For 9 films with (11-20) faces, the minimum direct gap, electron affinity, surface energy and ionisation energy given below were obtained from PBEsol calculations performed in VASP.

| crystal | crystal structure | film | minimum direct gap (eV) | electron affinity (eV) | surface energy (J/m²) | ionisation energy (eV) |
|---|---|---|---|---|---|---|
| AlAgO2(11-20) | P6_3/mmc | 4.3 Å | 1.5 | 3.75 | 1.473 | 5.30 |
| ZnGaTlO4(11-20) | R3m | 5.1 Å | 0.7 | 5.20 | 0.921 | 5.87 |
| Ga5AsP4(11-20) | R3m | 7.8 Å | 1.6 | 4.21 | 0.812 | 5.27 |
| LaAgO2(11-20) | R-3m | 7.6 Å | 2.8 | 1.74 | 0.709 | 4.27 |
| Al3Ga2As5(11-20) | R3m | 4.0 Å | 1.9 | 3.78 | 0.625 | 5.48 |
| KCaCO3F(11-20) | P-6m2 | 7.6 Å | 4.0 | 1.77 | 0.468 | 5.77 |
| Ga3Sb2As(11-20) | P3m1 | 4.2 Å | 1.3 | 3.89 | 0.465 | 4.96 |
| LiAlS2(11-20) | R3m | 9.4 Å | 2.3 | 3.95 | 0.392 | 5.97 |
| Hg5Te2Se2S(11-20) | R3m | 8.8 Å | 0.6 | 4.54 | 0.136 | 5.14 |

The table reveals no consistent connection between electron affinity and surface energy. Among the entries, the highest surface energy belongs to AlAgO2(11-20), at 1.473 J/m², and the lowest to Hg5Te2Se2S(11-20), at 0.136 J/m².